**Computed formation energy, maximum zone-centre phonon frequency without LO shift, minimum optical phonon frequency and density of states near the Fermi level for a set of crystals of four elements**

For 9 crystals of four elements, the table reports formation energy, maximum zone-centre phonon frequency without LO shift, minimum optical phonon frequency and density of states near the Fermi level as obtained from calculations with PBEsol. These calculations were carried out in VASP 6.6.1.

```
crystal     structure  formation energy (eV/atom)  max. phonon at Γ, no LO shift (cm⁻¹)  min. optical phonon at Γ (cm⁻¹)  DOS within 0.2 eV of the Fermi level (states/eV per atom)
TiNiRuSi2       I-4m2                     −0.6220                                563.64                              138                                                       0.58
TiAlIrW         F-43m                     −0.3540                                322.79                              123                                                       1.03
Zr2HfNbN4       P-6m2                     −1.7720                                661.13                              105                                                       0.36
Ba2NbFeO6      P4/mmm                     −2.5989                                603.98                              101                                                       0.25
AlIn2SbP2       P-3m1                     −0.1035                                274.98                               67                                                       0.37
PdPt2IrSi4         Pm                     −0.7419                                423.40                               60                                                       0.24
Sr2CuAsO6       Fm-3m                     −1.8541                                662.73                               39                                                       0.57
Cs2AlAgH6       Fm-3m                     −0.0991                               1164.51                              −28                                                       0.04
SrCaPI         P4/mmm                     −1.2550                                207.29                              −28                                                       0.14
```

Cs2AlAgH6 shows the highest maximum zone-centre phonon frequency without LO shift in the table, with 1164.51 cm⁻¹. SrCaPI lies at the other end, with 207.29 cm⁻¹. Within this table, the maximum zone-centre phonon frequency without LO shift and the formation energy show no evident correlation.

A structure with an imaginary phonon frequency is not stable in its present form. In the table, such frequencies appear as negative values.